Calculated Fermi velocity and density of states near the Fermi level for crystals of space group I4_1/amd

For 6 crystals of space group I4_1/amd, the Fermi velocity and density of states near the Fermi level were computed at the r2SCAN level with VASP. The values are given in the table. Prior to these calculations, the structures were relaxed with PBEsol. The mean atomic mass in the table was obtained directly from the formula and not from the calculations.

| crystal | mean Fermi velocity (×10⁵ m/s) | DOS within 0.2 eV of the Fermi level (states/eV per atom) | mean atomic mass (u) |
|---|---|---|---|
| FeCo | 3.069 | 0.915 | 57.39 |
| AlAg | 10.130 | 0.338 | 67.43 |
| FePt | 3.700 | 0.673 | 125.46 |
| AlSb | 11.465 | 0.478 | 74.37 |
| NbAl | 4.782 | 0.503 | 59.94 |
| FeNi | 3.155 | 0.791 | 57.27 |

The extremes of the Fermi velocity were 11.465 ×10⁵ m/s for AlSb and 3.069 ×10⁵ m/s for FeCo. In general, a higher Fermi velocity went together with a lower density of states near the Fermi level, although not in every case. The comparison of AlSb with AlAg ran counter to this: a Fermi velocity of 11.465 ×10⁵ m/s against 10.130 ×10⁵ m/s came with a density of states near the Fermi level of 0.478 states/eV per atom against 0.338 states/eV per atom, so the density of states near the Fermi level of AlSb was higher. For the 3 crystals that contain iron, the mean Fermi velocity came to 3.308 ×10⁵ m/s. For the remaining crystals it came to 8.792 ×10⁵ m/s.